Computed ionisation energy, electron affinity and minimum direct gap of films with (100) faces

The ionisation energy, electron affinity and minimum direct gap of 7 films with (100) faces, calculated at the r2SCAN level with GPAW, are listed in the table. Prior to these calculations, all structures were relaxed with PBE.

| crystal | crystal structure | film | ionisation energy (eV) | electron affinity (eV) | minimum direct gap (eV) |
|---|---|---|---|---|---|
| K2PdAs2(100) | Cmcm | 13.2 Å | 2.6 | 2.1 | 0.5 |
| HfGeO4(100) | Cmmm | 13.1 Å | 8.3 | 6.8 | 1.5 |
| LiBeAs(100) | – | 9 Å, Li at the surface | 4.4 | 3.0 | 1.7 |
| PdPtS2(100) | – | 9 Å, S at the surface | 5.6 | 5.2 | 0.6 |
| SiO2(100) | – | 8 Å, O at the surface | 9.1 | 3.7 | 5.4 |
| GeO2(100) | rutile | 11.2 Å | 8.8 | 6.5 | 2.3 |
| SiGe(100) | Pnma | 13.1 Å, H-capped | 4.5 | 3.7 | 0.8 |

The minimum direct gaps range from 0.5 eV for K2PdAs2(100) to 5.4 eV for SiO2(100). As a general tendency, crystals whose ionisation energy is higher also have a larger minimum direct gap. This tendency is not followed by PdPtS2(100) and LiBeAs(100). Although the ionisation energy of PdPtS2(100) is higher (5.6 eV against 4.4 eV), its minimum direct gap of 0.6 eV is smaller than the 1.7 eV of LiBeAs(100). The mean minimum direct gap is 3.1 eV for the 3 members that contain oxygen and 0.9 eV for the remainder of the set.